This entry collects calculated values of the Young's modulus, longitudinal speed of sound and elastic constant C12 for 13 crystals of space group P3m1. All calculations were carried out in VASP at the PBEsol level.

| crystal | Young's modulus (GPa) | longitudinal speed of sound (km/s) | C12 (GPa) |
|---|---|---|---|
| NbW2CN2 | 556.53 | 7.099 | 196 |
| LuScO3 | 110.38 | 5.392 | 171 |
| MgGeN2 | 183.88 | 7.357 | 98 |
| InCuAg2 | 69.18 | 3.716 | 90 |
| AlGa3P4 | 125.32 | 6.401 | 55 |
| Zn2SeS | 81.11 | 4.810 | 54 |
| Al4As3P | 100.70 | 6.151 | 53 |
| Zn2CdHgS4 | 61.36 | 4.263 | 52 |
| Cd6TeSe3S2 | 39.48 | 3.612 | 46 |
| Ga3As2P | 114.80 | 5.229 | 43 |
| In2SbAs | 56.34 | 3.686 | 37 |
| In3SbAs2 | 60.95 | 3.802 | 35 |
| GaIn2Sb3 | 58.12 | 3.656 | 30 |

The highest Young's modulus in the table belongs to NbW2CN2 (556.53 GPa), the lowest to Cd6TeSe3S2 (39.48 GPa). Taken as a whole, the data suggest that a higher longitudinal speed of sound is usually accompanied by a higher Young's modulus. One departure from this pattern concerns Al4As3P and Ga3As2P. The longitudinal speed of sound of Al4As3P is higher (6.151 km/s against 5.229 km/s), while its Young's modulus is lower (100.70 GPa against 114.80 GPa). It should be kept in mind that calculations of this type say nothing about whether all of these crystals can be made. Some exist only on paper.